## Table of density, volume per atom and formation energy for crystals that contain titanium

For 15 crystals that contain titanium, the table gives the density, volume per atom and formation energy as calculated in the unnamed plane-wave code at the r2SCAN level.

```
crystal        structure  density (g/cm³)  volume per atom (Å³)  formation energy (eV/atom)
Ti3Ir3SiGe2           P3            10.97                  15.0                       -0.86
HfTi2Ta2NbN6        Pmm2            10.73                  10.5                       -1.50
TiNb5AlRu7          Amm2             9.69                  15.3                       -0.45
HfTiW2O8            Cmm2             8.78                  11.4                       -2.69
TiSnPb2O6            R3m             8.61                  13.1                       -2.05
TiCu3         Cu3Au type             7.56                  13.1                        0.12
Zr2HfTiO8          P-4m2             6.82                  10.9                       -3.56
Hf2TiVO8              Cm             6.19                  13.0                       -3.30
HfTiSi4             C2/m             6.15                  15.2                       -0.54
Ti4Ni3PdSi4           Pm             6.05                  13.4                       -0.86
Ti2WMoO8              Cm             5.71                  12.2                       -2.67
Zr3TiO8             Pmm2             5.65                  11.0                       -3.56
TiN            rock salt             5.42                   9.5                       -1.95
TiSi                Cmmm             4.39                  14.4                       -0.54
Ti2AlN               R3m             4.34                  13.1                       -1.27
```

Of all entries, TiNb5AlRu7 has the largest volume per atom (15.3 Å³) and TiN the smallest volume per atom (9.5 Å³). There is a tendency for the volume per atom to be larger when the formation energy is higher. The tendency does not hold for HfTi2Ta2NbN6 and Hf2TiVO8. Although HfTi2Ta2NbN6 has a higher formation energy (-1.50 eV/atom against -3.30 eV/atom), its volume per atom of 10.5 Å³ is smaller than the 13.0 Å³ of Hf2TiVO8. The mean volume per atom is 14.5 Å³ among the 4 crystals that contain silicon and 12.1 Å³ among the rest.